Point defects in crystals that contain tantalum: change in volume per atom, substitution energy and distance to the site's neighbours

This table lists the change in volume per atom, substitution energy and distance to the site's neighbours of 15 point defects in crystals that contain tantalum, which I calculated with PBE in the unnamed plane-wave code.

```
crystal    crystal structure                                                             defect  change in volume (%)  substitution energy (eV)  mean distance to neighbours (Å)
Ta4Co2N                Fd-3m                                         Cu-doped, cell of 28 atoms                   0.3                       0.5                            2.762
Ba2ScTaO6             P4/mmm                                          N-doped, cell of 40 atoms                   0.4                       5.4                            1.956
TaCrMoC3                P3m1  N-doped, +1% biaxial strain in the (0001) plane, cell of 24 atoms                   0.6                      -0.8                            2.226
Ta2Nb3N5               P-6m2                                         Hf-doped, cell of 40 atoms                   0.5                      -0.2                            2.269
TaAlRu2               P4/mmm                                         Nb-doped, cell of 32 atoms                   0.0                       0.3                            2.699
Ta3S2                   Aem2                                         Ti-doped, cell of 40 atoms                  -0.1                      -0.4                            2.430
TaSiC2                  P3m1                                         Ga-doped, cell of 48 atoms                   0.8                       1.4                            2.064
Ta3Nb2C5                R-3m                                         Ti-doped, cell of 40 atoms                  -0.4                      -0.8                            2.221
TaW3Si8               I4/mmm                                         As-doped, cell of 24 atoms                   0.8                       0.9                            2.685
Li2TaNbO6                 R3                                         Hg-doped, cell of 40 atoms                   3.9                       5.9                            2.515
TaNb2N3                   Cm                                         Mo-doped, cell of 36 atoms                  -0.4                       1.7                            2.231
TaNb3Sb4                  Cm                                         Ti-doped, cell of 32 atoms                  -0.1                      -0.5                            2.795
TaW2Mo2N5              P-6m2                                          V-doped, cell of 40 atoms                  -0.8                      -2.6                            2.159
TiTaSi4                 F222                                         Zr-doped, cell of 36 atoms                   1.3                       0.1                            2.898
HfTa3C4                 R-3m   B-doped, +3% biaxial strain in the (111) plane, cell of 32 atoms                   0.3                       0.2                            2.300
```

The distance to the site's neighbours and the change in volume per atom appear unrelated in this set of crystals. I treat every defect as neutral, and the energies are given for exchange of atoms with the pure elements.